# Computed mean nearest-neighbour distance and band gap of crystals of three elements

Below are the mean nearest-neighbour distance and band gap of 9 crystals of three elements. All values were calculated at the r2SCAN level with VASP.

```
crystal           mean nearest-neighbour distance (Å)  band gap (eV)
BaNa2S2 (P-3m1)                                2.8909            3.6
K3NaH4 (Pmmm)                                  2.6576            3.3
AlNi2Au (F-43m)                                2.5605            0.0
Pd4SiGe (P-6)                                  2.4973            0.0
TiNiGe (Pnma)                                  2.4373            0.0
Ni2Pd4Ge3 (Amm2)                               2.4311            0.0
Al3CoNi (P3m1)                                 2.4092            0.0
TaRuS4 (P2_1/c)                                2.3830            0.0
ZrNbN2 (P-6m2)                                 2.2519            0.0
```

Of the crystals listed, BaNa2S2 has the largest mean nearest-neighbour distance, at 2.8909 Å, while ZrNbN2 has the smallest, at 2.2519 Å. On the whole, the mean nearest-neighbour distance follows the band gap: where the band gap is larger, the mean nearest-neighbour distance is usually larger too.